### A look at work function and surface energy in films with (110) faces that contain gold

For 11 films with (110) faces that contain gold, the work function and surface energy listed here come from calculations with PBE, carried out in VASP.

```json
[
  {"crystal": "In2Au(110)", "crystal structure": "antifluorite", "film": "11.8 Å", "work function (eV)": 4.2, "surface energy (J/m²)": 0.52},
  {"crystal": "AlGaAu(110)", "crystal structure": "half-Heusler", "film": "4.3 Å", "work function (eV)": 4.4, "surface energy (J/m²)": 0.83},
  {"crystal": "Ga2Au(110)", "crystal structure": "antifluorite", "film": "11.0 Å", "work function (eV)": 4.4, "surface energy (J/m²)": 0.65},
  {"crystal": "Al2Au(110)", "crystal structure": "antifluorite", "film": "6.4 Å", "work function (eV)": 4.5, "surface energy (J/m²)": 1.12},
  {"crystal": "MnAlAu2(110)", "crystal structure": "Heusler", "film": "4.5 Å", "work function (eV)": 4.5, "surface energy (J/m²)": 0.93},
  {"crystal": "CuAu(110)", "crystal structure": "P4/mmm", "film": "10.1 Å", "work function (eV)": 4.8, "surface energy (J/m²)": 1.09},
  {"crystal": "VAu4(110)", "crystal structure": "I4/m", "film": "9.2 Å", "work function (eV)": 4.9, "surface energy (J/m²)": 1.02},
  {"crystal": "CrAu4(110)", "crystal structure": "I4/m", "film": "13.9 Å", "work function (eV)": 4.9, "surface energy (J/m²)": 0.99},
  {"crystal": "CuAuPtRu(110)", "crystal structure": "Pmm2", "film": "6.7 Å", "work function (eV)": 5.2, "surface energy (J/m²)": 1.42},
  {"crystal": "AuPd(110)", "crystal structure": "CsCl type", "film": "9.1 Å", "work function (eV)": 5.3, "surface energy (J/m²)": 1.11},
  {"crystal": "AuPt(110)", "crystal structure": "P4/mmm", "film": "6.0 Å", "work function (eV)": 5.6, "surface energy (J/m²)": 1.34}
]
```

The largest work function in the table belongs to AuPt(110), at 5.6 eV, while In2Au(110) sits at the other end with 4.2 eV. As a rule, crystals with a higher surface energy here also have a larger work function, though the pattern is not without exceptions. The trend does not always hold. Al2Au(110) has a higher surface energy than VAu4(110) (1.12 J/m² against 1.02 J/m²), yet its work function is smaller: 4.5 eV compared with 4.9 eV. A mean work function of 4.5 eV for the 3 crystals that contain aluminium stands against 4.9 eV for all the others.